**Crystals that contain titanium: net spin moments per atom**

For 8 crystals that contain titanium, the net spin moments per atom given here were computed at the r2SCAN level using VASP 6.6.1. The mean atomic mass is not a calculated result but follows directly from the chemical formula.

```
crystal,structure,net moment per atom (μB),mean atomic mass (u)
Ti2NbMoO8,C2/m,0.25,34
TiV2WO8,P2,0.33,38
TiBr2,fluorite,0.67,69
Zr2Ti,P6_3/mmc,0.85,77
Ti2Ag,P6_3/mmc,0.82,68
Ti4Al7Co,Pmmm,0.16,37
HfTi2NbO8,Cmmm,0.08,41
HfTi2RuO8,Pm,0.17,42
```

The net spin moments per atom range from 0.08 μB for HfTi2NbO8 to 0.85 μB for Zr2Ti. Taken as a whole, the entries with a larger net spin moment per atom also show a higher mean atomic mass in most cases. One departure concerns Ti2NbMoO8 and HfTi2NbO8. The net spin moment per atom is 0.25 μB for Ti2NbMoO8 and 0.08 μB for HfTi2NbO8, while the mean atomic mass is 34 u and 41 u respectively, so the mean atomic mass of Ti2NbMoO8 is lower despite the larger net spin moment per atom. Averaged over the 4 crystals that contain oxygen, the net spin moment per atom is 0.21 μB. The remaining crystals average 0.62 μB. Whether all of these crystals can actually be made is not shown by such calculations, and some are known only on paper.